# Overview of the calculated estimated Vickers hardness, Debye temperature and density of crystals of space group R3m

Listed below are the estimated Vickers hardness, Debye temperature and density of 18 crystals of space group R3m, as calculated with PET-OMAD-S using UPET 0.3.1.

| crystal | estimated Vickers hardness (GPa) | elastic Debye temperature (K) | density (g/cm³) |
|---|---|---|---|
| Al4InSb5 | 4 | 258.5 | 4.58 |
| Si3Ge11 | 6 | 351.3 | 4.74 |
| Ga7SbAs5P | 5 | 305.0 | 5.22 |
| Al2AsP | 6 | 422.1 | 3.07 |
| Ga7Sb4As3 | 5 | 263.9 | 5.47 |
| Al2SbAs | 5 | 312.4 | 4.01 |
| GaIn4Sb5 | 3 | 197.5 | 5.66 |
| Si5Ge4C | 7 | 439.6 | 3.90 |
| Al5Sb4As | 4 | 291.4 | 4.16 |
| AlIn6Sb7 | 3 | 202.1 | 5.50 |
| Ga7As3N4 | 6 | 358.9 | 5.80 |
| Ga7As5P2 | 6 | 327.9 | 5.00 |
| In5As3N2 | 4 | 240.1 | 6.04 |
| In2AsP | 4 | 256.6 | 5.20 |
| Ga2In5As7 | 4 | 243.6 | 5.50 |
| Ge7Sn3 | 4 | 250.9 | 5.46 |
| In5As4P | 4 | 240.1 | 5.43 |
| AlIn4Sb2As3 | 4 | 224.0 | 5.35 |

Where the estimated Vickers hardness is higher, the Debye temperature is mostly higher too. This trend is not followed by Ga7Sb4As3 and Al5Sb4As. For Ga7Sb4As3, the estimated Vickers hardness is 5 GPa and the Debye temperature is 263.9 K, while for Al5Sb4As they are 4 GPa and 291.4 K. Thus the estimated Vickers hardness of Ga7Sb4As3 is higher, but its Debye temperature is lower. A mean Debye temperature of 232.8 K is obtained for the 8 crystals that contain indium, compared with 332.3 K for the rest. The Debye temperature ranges from 197.5 K for GaIn4Sb5 to 439.6 K for Si5Ge4C.